**Work function and net spin moment per atom in films with (110) faces from calculations**

Here, 6 films with (110) faces are listed with their work function and net spin moment per atom. Each value was computed with WC in SIESTA 5.4.2. Before these calculations, all structures were relaxed with PBE.

```
crystal        crystal structure    film  work function (eV)  net moment per atom (μB)
ScTaCo2(110)              P4/mmm  13.1 Å                 3.5                       0.2
VNiSi(110)          half-Heusler   3.9 Å                 4.3                       0.3
ZnFeNiSn(110)               P4mm   6.4 Å                 4.3                       0.7
Co2PdPt(110)                Pmmm   6.5 Å                 5.1                       1.2
Fe2NiPt(110)                Pmmm   4.3 Å                 4.8                       1.8
FeCo(110)              CsCl type  12.1 Å                 4.7                       2.3
```

Among these crystals, the net spin moment per atom is largest for FeCo(110), with 2.3 μB. It is smallest for ScTaCo2(110), with 0.2 μB. When the net spin moment per atom is larger, the work function is usually larger too. Comparing FeCo(110) and Co2PdPt(110) shows an exception. The net spin moment per atom is larger for FeCo(110) (2.3 μB) than for Co2PdPt(110) (1.2 μB). The work function, however, is smaller for FeCo(110) (4.7 eV) than for Co2PdPt(110) (5.1 eV).